### Results for point defects in crystals that contain titanium: outward shift of the neighbours, maximum shift of a host atom and defect formation energy

The table lists the outward shift of the neighbours, maximum shift of a host atom and defect formation energy of 9 point defects in crystals that contain titanium, calculated with PET-MAD-S 1.6 in UPET 0.3.1.

| crystal | crystal structure | defect | mean outward shift of neighbours (Å) | max. shift of a host atom (Å) | defect formation energy (eV) |
|---|---|---|---|---|---|
| Ti3CN2 | Immm | Ti vacancy (site 1 of 2), cell of 29 atoms | 0.064 | 0.100 | 5.248 |
| Ti2CN | R-3m | Ti vacancy (next to 3 C and 3 N), cell of 31 atoms | 0.063 | 0.103 | 6.134 |
| Ti6CN5 | C2/m | N vacancy (site 3 of 3), cell of 23 atoms | 0.058 | 0.065 | 2.909 |
| HfTi4N5 | R-3m | Hf vacancy, cell of 39 atoms | 0.044 | 0.095 | 2.125 |
| Ba2TiNbO6 | P4/mmm | Ba vacancy, cell of 39 atoms | 0.043 | 0.217 | 3.634 |
| Hf2TiN3 | P-3m1 | Hf-on-Ti antisite, cell of 24 atoms | 0.029 | 0.037 | 0.234 |
| TiNbAl6 | C2/m | Ti-on-Al antisite (next to 8 Al, 3 Nb and 1 Ti), cell of 24 atoms | -0.003 | 0.041 | 0.914 |
| TiNb7N8 | Pmm2 | N vacancy (site 3 of 4), cell of 31 atoms | -0.028 | 0.044 | 2.211 |
| Ti2TaNbAl12 | Pmmm | Al vacancy (site 1 of 6), cell of 31 atoms | -0.028 | 0.067 | 2.196 |

A larger maximum shift of a host atom tended to go with a higher defect formation energy. The Hf vacancy in HfTi4N5 and the N vacancy in Ti6CN5 went against this tendency. The Hf vacancy in HfTi4N5 had the larger maximum shift of a host atom (0.095 Å against 0.065 Å), yet its defect formation energy (2.125 eV) was lower than that of the N vacancy in Ti6CN5 (2.909 eV). The mean defect formation energy was 4.764 eV for the 3 crystals that contain carbon and 1.886 eV for all other entries.

The defect energies assumed neutral defects and exchange of atoms with the pure elements.